Using VASP with PBEsol, we computed the band gap, density, formation energy and mean nearest-neighbour distance for a set of 19 crystals of space group R3, listed in the table that follows.

| crystal | band gap (eV) | density (g/cm³) | formation energy (eV/atom) | mean nearest-neighbour distance (Å) |
|---|---|---|---|---|
| InAg4Bi | 0.00 | 10.401 | 0.014 | 2.92 |
| Ga2InSb3 | 0.00 | 5.624 | −0.081 | 2.67 |
| Zr3GaMo3Sn | 0.00 | 8.676 | −0.172 | 2.65 |
| TaCr3Si4 | 0.00 | 7.274 | −0.334 | 2.34 |
| Pt3Te4S2 | 0.00 | 9.752 | −0.369 | 2.56 |
| Ga2InN3 | 0.82 | 6.472 | −0.377 | 1.98 |
| V3FeSi4 | 0.00 | 5.385 | −0.521 | 2.35 |
| ScAl2InS6 | 1.89 | 3.528 | −1.145 | 2.44 |
| KLiBi2O6 | 0.31 | 6.792 | −1.187 | 2.15 |
| NaLiMn2Cl6 | 2.00 | 2.761 | −1.365 | 2.50 |
| WSn3Pb3O12 | 2.22 | 8.476 | −1.609 | 2.07 |
| GaCuSiSnO6 | 0.00 | 6.126 | −1.791 | 1.87 |
| Li2TiTeO6 | 2.37 | 4.787 | −2.105 | 1.92 |
| Sc2RuBiO6 | 0.00 | 6.662 | −2.236 | 2.06 |
| BaHfFe2O6 | 0.82 | 7.200 | −2.269 | 2.02 |
| Ti2ZnNiO6 | 1.16 | 5.231 | −2.326 | 1.90 |
| VBe2BO6 | 2.96 | 3.350 | −2.394 | 1.51 |
| Gd2AlGaO6 | 3.18 | 7.126 | −2.948 | 2.00 |
| Mg2HfSiO6 | 4.95 | 5.870 | −3.034 | 1.88 |

The mean nearest-neighbour distance spans from 1.51 Å for VBe2BO6 up to 2.92 Å for InAg4Bi. The mean nearest-neighbour distance and the formation energy follow each other fairly well. A larger mean nearest-neighbour distance usually means a higher formation energy.

An exception to this trend shows up with Gd2AlGaO6 and GaCuSiSnO6. Although Gd2AlGaO6 has the larger mean nearest-neighbour distance of the two (2.00 Å against 1.87 Å), its formation energy is lower, at −2.948 eV/atom against −1.791 eV/atom. NaLiMn2Cl6 and Ga2InN3 break the pattern as well: NaLiMn2Cl6 has the larger mean nearest-neighbour distance (2.50 Å against 1.98 Å), yet its formation energy is lower than that of Ga2InN3 (−1.365 eV/atom against −0.377 eV/atom). A nearly equal mean nearest-neighbour distance, 1.98 Å for Ga2InN3 and 2.00 Å for Gd2AlGaO6, does not mean a similar formation energy: here it is −0.377 eV/atom against −2.948 eV/atom. With PBEsol, calculated band gaps tend to come out smaller than measured values.